We calculated the bulk modulus, formation energy, elastic constant C11 and elastic constant C13 of 17 crystals that contain vanadium with MACE-MPA-0. The calculations were run in MACE, and the results are collected in the table below.

```json
[
  {"crystal": "V7Co (I4/mmm)", "bulk modulus (GPa)": 205.0, "formation energy (eV/atom)": -0.067, "C11 (GPa)": 273.1, "C13 (GPa)": 157.6},
  {"crystal": "TiVC (P3m1)", "bulk modulus (GPa)": 201.2, "formation energy (eV/atom)": -0.557, "C11 (GPa)": 341.9, "C13 (GPa)": 130.1},
  {"crystal": "VCoN2 (R-3m)", "bulk modulus (GPa)": 195.3, "formation energy (eV/atom)": -0.299, "C11 (GPa)": 243.9, "C13 (GPa)": 144.3},
  {"crystal": "VReB4 (P-6m2)", "bulk modulus (GPa)": 251.8, "formation energy (eV/atom)": -0.379, "C11 (GPa)": 432.3, "C13 (GPa)": 108.5},
  {"crystal": "TaNbV3Mn (R3m)", "bulk modulus (GPa)": 217.2, "formation energy (eV/atom)": -0.194, "C11 (GPa)": 322.0, "C13 (GPa)": 167.3},
  {"crystal": "VMoSe2 (P-3m1)", "bulk modulus (GPa)": 79.5, "formation energy (eV/atom)": -0.192, "C11 (GPa)": 78.9, "C13 (GPa)": 104.4},
  {"crystal": "VSi2 (I4/mmm)", "bulk modulus (GPa)": 193.3, "formation energy (eV/atom)": -0.428, "C11 (GPa)": 271.6, "C13 (GPa)": 111.9},
  {"crystal": "VCo3Si3Ge (R3)", "bulk modulus (GPa)": 194.2, "formation energy (eV/atom)": -0.421, "C11 (GPa)": 316.1, "C13 (GPa)": 133.0},
  {"crystal": "VFe3N (P4/mmm)", "bulk modulus (GPa)": 196.1, "formation energy (eV/atom)": -0.193, "C11 (GPa)": 277.3, "C13 (GPa)": 131.3},
  {"crystal": "TiTa2VC2 (P3m1)", "bulk modulus (GPa)": 212.8, "formation energy (eV/atom)": -0.590, "C11 (GPa)": 405.7, "C13 (GPa)": 113.3},
  {"crystal": "VPt4Ge (P-6m2)", "bulk modulus (GPa)": 204.5, "formation energy (eV/atom)": -0.327, "C11 (GPa)": 274.8, "C13 (GPa)": 147.9},
  {"crystal": "NbV5C3N3 (P3m1)", "bulk modulus (GPa)": 304.9, "formation energy (eV/atom)": -0.746, "C11 (GPa)": 442.8, "C13 (GPa)": 228.9},
  {"crystal": "VGa2 (P6_222)", "bulk modulus (GPa)": 123.2, "formation energy (eV/atom)": -0.128, "C11 (GPa)": 199.7, "C13 (GPa)": 69.2},
  {"crystal": "VGaC2 (P6_3mc)", "bulk modulus (GPa)": 168.4, "formation energy (eV/atom)": 0.292, "C11 (GPa)": 269.9, "C13 (GPa)": 117.0},
  {"crystal": "Hf4VC5 (I4/mmm)", "bulk modulus (GPa)": 266.7, "formation energy (eV/atom)": -0.822, "C11 (GPa)": 520.6, "C13 (GPa)": 121.1},
  {"crystal": "TaV4C5 (I4/mmm)", "bulk modulus (GPa)": 322.6, "formation energy (eV/atom)": -0.462, "C11 (GPa)": 585.4, "C13 (GPa)": 136.1},
  {"crystal": "VWCN (P3m1)", "bulk modulus (GPa)": 343.1, "formation energy (eV/atom)": -0.359, "C11 (GPa)": 543.5, "C13 (GPa)": 220.0}
]
```

The bulk modulus and the elastic constant C11 tend to go together here. Where the bulk modulus is higher, the elastic constant C11 is mostly higher as well. Compare V7Co with VCo3Si3Ge: the bulk modulus of V7Co is higher (205.0 GPa against 194.2 GPa), while its elastic constant C11 is lower (273.1 GPa against 316.1 GPa). This runs against the tendency. Among these crystals the bulk modulus is highest for VWCN and lowest for VMoSe2, with values of 343.1 GPa and 79.5 GPa.